# The formation energy, Debye temperature, longitudinal speed of sound and Poisson's ratio of crystals that contain tantalum

For this report I calculated the formation energy, Debye temperature, longitudinal speed of sound and Poisson's ratio of 15 crystals that contain tantalum with PBEsol, using the unnamed code, and the results are collected in the table.

```
crystal    structure  formation energy (eV/atom)  elastic Debye temperature (K)  longitudinal speed of sound (km/s)  Poisson's ratio
ZrTa8Nb          P-1                       0.052                          235.4                               4.110           0.3751
TiTaW2          P4mm                      -0.019                          292.3                               4.566           0.3474
TiTaW2        P4/mmm                      -0.013                          276.1                               4.568           0.3700
Ta5Mo3        P4/mmm                      -0.162                          276.1                               4.651           0.3722
TaRhWMo        F-43m                      -0.038                          315.0                               5.053           0.3630
TaW7            Cmmm                      -0.033                          361.3                               5.098           0.2987
TaW3Mo          Fmm2                      -0.054                          363.7                               5.184           0.3039
TaAl2W5        P-4m2                      -0.113                          404.4                               5.368           0.2633
TiTa2Ru3      P4/mmm                      -0.448                          355.7                               5.377           0.3438
TaGaO4          P2/c                      -2.502                          499.7                               6.350           0.3157
Ta3WN4         P-6m2                      -1.079                          578.1                               6.604           0.2471
TaNbGa2O8         Cm                      -2.448                          473.4                               6.715           0.3432
TaMoO4          Cmmm                      -2.283                          547.4                               7.087           0.3147
TaVC2          P-3m1                      -0.251                          638.1                               7.287           0.2493
Ti3TaC4        Pm-3m                      -0.921                          798.8                               8.670           0.2081
```

The formation energy and the longitudinal speed of sound mostly move in opposite directions: when the formation energy is higher, the longitudinal speed of sound is usually lower. An example that breaks the pattern is TaVC2 compared with TaGaO4. Its formation energy (-0.251 eV/atom) is higher than that of TaGaO4 (-2.502 eV/atom), and still its longitudinal speed of sound (7.287 km/s) is higher than the 6.350 km/s of TaGaO4. If I only take the 3 crystals that contain oxygen, the mean formation energy is -2.411 eV/atom. The other crystals give a mean of -0.257 eV/atom.